### Maximum atomic spin moment, maximum shift of a host atom and outward shift of the neighbours across manganese vacancies in crystals that contain oxygen

This table brings together 9 manganese vacancies in crystals that contain oxygen and reports their maximum atomic spin moment, maximum shift of a host atom and outward shift of the neighbours, which we compute with PBE in the unnamed plane-wave code.

| crystal | crystal structure | defect | max. spin moment of an atom (μB) | max. shift of a host atom (Å) | mean outward shift of neighbours (Å) |
|---|---|---|---|---|---|
| Ti2MnNiO6 | R3 | Mn vacancy, cell of 39 atoms | 3.60 | 0.200 | 0.097 |
| MnHgO3 | cubic perovskite | Mn vacancy, cell of 39 atoms | 2.18 | 0.192 | 0.128 |
| VMnO4 | Pmn2_1 | Mn vacancy, cell of 23 atoms | 2.30 | 0.360 | 0.131 |
| MnSnO3 | R-3 | Mn vacancy, cell of 39 atoms | 4.02 | 0.236 | 0.151 |
| MnNiO3 | R-3 | Mn vacancy, cell of 39 atoms | 2.25 | 0.266 | 0.161 |
| NaMnO2 | P2/c | Mn vacancy, cell of 31 atoms | 3.01 | 0.688 | 0.171 |
| MnO | R-3m | Mn vacancy, +4.5% biaxial strain in the (0001) plane, cell of 31 atoms | 3.97 | 0.491 | 0.233 |
| Mn3O4 | I4_1/amd | Mn vacancy (site 1 of 2), cell of 27 atoms | 3.85 | 0.457 | 0.240 |
| Ba2MnO3 | C2/c | Mn vacancy, cell of 23 atoms | 3.49 | 0.499 | 0.301 |

Crystals with a larger maximum shift of a host atom tend to have a larger outward shift of the neighbours as well. The Mn vacancy in NaMnO2 and the Mn vacancy in Mn3O4 run against this trend: the Mn vacancy in NaMnO2 has the larger maximum shift of a host atom (0.688 Å against 0.457 Å), yet its outward shift of the neighbours is smaller, 0.171 Å against 0.240 Å. The Mn vacancy in Ti2MnNiO6 has the smallest outward shift of the neighbours of the set and the Mn vacancy in Ba2MnO3 the largest, with 0.097 Å and 0.301 Å.